Below are the mean nearest-neighbour distance, density and formation energy of 9 crystals that contain oxygen. They were calculated with MACE-MPA-0. The program was MACE 0.3.16. The mean atomic mass is not a result of the calculations. It follows from the formula of each crystal.

| crystal | structure | mean nearest-neighbour distance (Å) | density (g/cm³) | formation energy (eV/atom) | mean atomic mass (u) |
|---|---|---|---|---|---|
| TiCO4 | F-43m | 1.448 | 2.1 | -2.078 | 20.6 |
| LiAl4Cu3O8 | C2 | 1.817 | 3.8 | -2.227 | 27.1 |
| Mg2SnO4 | P-3m1 | 2.004 | 4.4 | -2.214 | 33.0 |
| LaMg2SbO6 | R-3 | 2.069 | 5.1 | -2.570 | 40.5 |
| CaLiHfNbO6 | F-43m | 2.175 | 5.2 | -2.952 | 41.4 |
| K2NbBiO6 | Fm-3m | 2.213 | 5.5 | -1.918 | 47.6 |
| BaZr3O6 | P4/mmm | 2.259 | 5.7 | -2.850 | 50.7 |
| Ba2LaCu3O7 | Pmmm | 2.127 | 6.4 | -1.937 | 55.1 |
| TiSn3O8 | R-3 | 2.034 | 6.7 | -2.036 | 44.3 |

The table shows a tendency. The mean nearest-neighbour distance mostly grows with the mean atomic mass. Ba2LaCu3O7 and K2NbBiO6 go against this tendency. The mean atomic mass of Ba2LaCu3O7 is higher, at 55.1 u against 47.6 u. Yet its mean nearest-neighbour distance is smaller, at 2.127 Å against 2.213 Å. The largest mean nearest-neighbour distance belongs to BaZr3O6. The smallest mean nearest-neighbour distance belongs to TiCO4.

Not every crystal here has necessarily been made. The calculations cannot tell us which ones can be. Some exist only on paper.